**The electron affinity and ionisation energy of films with (100) faces**

The table below lists the electron affinity and ionisation energy of 11 films with (100) faces, calculated with r2SCAN+SOC in the unnamed plane-wave code. Structural relaxation had been carried out beforehand with r2SCAN, and the resulting structures were used without further change.

| crystal | crystal structure | film | electron affinity (eV) | ionisation energy (eV) |
|---|---|---|---|---|
| LaBC(100) | I4mm | 8.0 Å | 1.349 | 1.9 |
| YAl2N3(100) | P2_1/m | 11.1 Å | 2.558 | 2.8 |
| CaPdBN(100) | P4/nmm | 9.3 Å | 2.985 | 3.1 |
| BaZn2P2(100) | I4/mmm | 4.0 Å | 2.031 | 3.6 |
| LaHS(100) | P4/nmm | 16.3 Å | 3.010 | 3.9 |
| Y4ScAs5(100) | I4/m | 9.0 Å | 3.931 | 4.1 |
| CuAsS(100) | Pnma | 16.9 Å | 4.210 | 4.4 |
| ThSbTe(100) | P4/nmm | 8.8 Å | 3.872 | 4.4 |
| Cu2SiTe3(100) | Imm2 | 4.2 Å | 3.863 | 4.7 |
| Cu2GeS3(100) | Imm2 | 9.4 Å | 4.888 | 5.3 |
| Ag2S(100) | P4_32_12 | 8.9 Å | 4.456 | 5.7 |

Among these crystals, the electron affinity is largest for Cu2GeS3(100) (4.888 eV) and smallest for LaBC(100) (1.349 eV). A tendency can be observed for the electron affinity to be larger in crystals whose ionisation energy is higher, though not without exceptions. Cu2SiTe3(100) departs from this tendency: its ionisation energy is higher than that of Y4ScAs5(100) (4.7 eV against 4.1 eV), yet its electron affinity is smaller (3.863 eV against 3.931 eV). A mean electron affinity of 4.320 eV is found for the 3 crystals that contain copper, compared with 3.024 eV for the rest of the table.